# Computed net spin moment per atom and degree of spin polarisation near the Fermi level for crystals that contain iron

For 8 crystals that contain iron, the net spin moment per atom and degree of spin polarisation near the Fermi level were calculated in VASP 6.6.1 with LAK, and the table collects the results. Structural relaxation had been done separately, with PBE.

| crystal | structure | net moment per atom (μB) | degree of spin polarisation (%) |
|---|---|---|---|
| Ca2FeSbO6 | P4/mmm | 0.485 | 52.60 |
| HfNbFe4 | F-43m | 1.299 | 21.19 |
| FeNi3 | Cu3Au type | 1.373 | 50.64 |
| Fe2NiCu | P3m1 | 1.578 | 61.06 |
| Fe5Pd3Pt2 | R-3m | 1.806 | 69.19 |
| Fe3Co3Pt2 | P-4m2 | 1.931 | 63.78 |
| Fe4Co2NiPt | C2/m | 2.033 | 70.04 |
| Fe3Pt | Cu3Au type | 2.350 | 76.81 |

At the top of the range in net spin moment per atom stood Fe3Pt with 2.350 μB, and at the bottom Ca2FeSbO6 with 0.485 μB. Where the degree of spin polarisation near the Fermi level was higher, the net spin moment per atom was usually larger too. This did not hold for Ca2FeSbO6 and HfNbFe4. Ca2FeSbO6 had a higher degree of spin polarisation near the Fermi level (52.60 %, against 21.19 % for HfNbFe4), and yet its net spin moment per atom was smaller: 0.485 μB against 1.299 μB. Averaged over the 4 crystals that contain platinum, the net spin moment per atom was 2.030 μB, compared with 1.184 μB for the others.